We consider here 9 crystals that contain oxygen, whose minimum direct gaps were computed with DD-RSH-CAM in VASP and are listed in the table that follows. The crystal structures had previously been relaxed with r2SCAN. It should be borne in mind that the mean atomic mass follows from the formula rather than from the calculations.

\begin{tabular}{lrrr}
\hline
crystal & structure & mean atomic mass (u) & minimum direct gap (eV) \\
\hline
BaHfP2O8 & P-3m1 & 42.15 & 8.615 \\
Sr2SiO4 & I4/mmm & 38.19 & 7.962 \\
MoPbO4 & I4\_1/a & 61.19 & 4.713 \\
Ge3SnO8 & Pmmm & 38.72 & 4.708 \\
Ga2O3 & R3m & 37.49 & 4.957 \\
SbO2 & C2/c & 51.25 & 4.234 \\
Ca2ZnO3 & P-3m1 & 32.26 & 6.280 \\
In2O3 & C2/m & 55.53 & 3.657 \\
BiO2 & C2/c & 80.33 & 2.985 \\
\hline
\end{tabular}

A larger minimum direct gap tends to go with a lower mean atomic mass in this table. Compare BaHfP2O8 with Ga2O3: the minimum direct gap is larger for BaHfP2O8 (8.615 eV, against 4.957 eV), whereas the mean atomic mass is higher (42.15 u, against 37.49 u).